The table below lists the distance to the site's neighbours and change in volume per atom of 11 point defects in crystals that contain lead, calculated with PBE in VASP 6.6.1.

| crystal | crystal structure | defect | mean distance to neighbours (Å) | change in volume (%) |
|---|---|---|---|---|
| PbSe | rock salt | 12.5% Ag | 2.98 | -4.163 |
| SnPb5Se6 | P2/m | Al-doped, cell of 24 atoms | 2.69 | -2.782 |
| PbS | I4/mmm | 25% Sb, −0.5% biaxial strain in the (001) plane | 2.94 | -1.309 |
| Pb4SeS3 | I4/mmm | As-doped, cell of 32 atoms | 2.99 | -1.137 |
| Ge2SnPb2C | P3m1 | 25% P | 2.72 | -0.344 |
| Cs2CdPbCl6 | P4/mmm | S-doped, cell of 40 atoms | 2.65 | -0.184 |
| Sn4PbSe5 | I4/mmm | 4% As | 2.95 | -0.161 |
| ZrTiPb2O6 | I4mm | 12.5% Bi | 2.31 | -0.095 |
| CdPb3S4 | R-3m | In-doped, cell of 32 atoms | 2.85 | 0.591 |
| Si5PbC6 | P3m1 | P-doped, cell of 36 atoms | 2.23 | 3.170 |
| SnPb4S5 | R-3m | 20% Br | 3.31 | 5.688 |

Among these crystals, the largest distance to the site's neighbours belongs to SnPb4S5 with 20% Br, at 3.31 Å, and the smallest to P-doped Si5PbC6, at 2.23 Å. Between change in volume per atom and distance to the site's neighbours, the table shows no evident trend.